## Table of longitudinal speed of sound and transverse speed of sound for crystals of space group R-3m

For 9 crystals of space group R-3m, I computed the longitudinal speed of sound and transverse speed of sound with UPET 0.3.1 at the PET-OMat-S level, and the results are collected in the following table.

| crystal | longitudinal speed of sound (km/s) | transverse speed of sound (km/s) |
|---|---|---|
| AlCu2Pt | 4.7 | 2.3 |
| Hf3V2CN4 | 6.2 | 3.5 |
| Zr3Sn3N8 | 6.7 | 3.6 |
| TiTaSi2 | 5.0 | 2.2 |
| LaY | 3.2 | 2.0 |
| Cu2SeS | 4.8 | 2.4 |
| SrZrN2 | 7.0 | 4.2 |
| Co3Pd | 5.6 | 3.0 |
| FeCo2Ni | 5.0 | 2.5 |

As a tendency, the longitudinal speed of sound and the transverse speed of sound rise together: the crystals whose longitudinal speed of sound is higher are mostly those whose transverse speed of sound is higher. TiTaSi2 does not fit this tendency: its longitudinal speed of sound is higher than that of Cu2SeS (5.0 km/s against 4.8 km/s), yet its transverse speed of sound is lower (2.2 km/s against 2.4 km/s). The transverse speed of sound is highest for SrZrN2 and lowest for LaY, with values of 4.2 km/s and 2.0 km/s. Of the crystals in the table, 3 contain nitrogen. Their mean transverse speed of sound is 3.8 km/s, compared with 2.4 km/s for the remaining ones.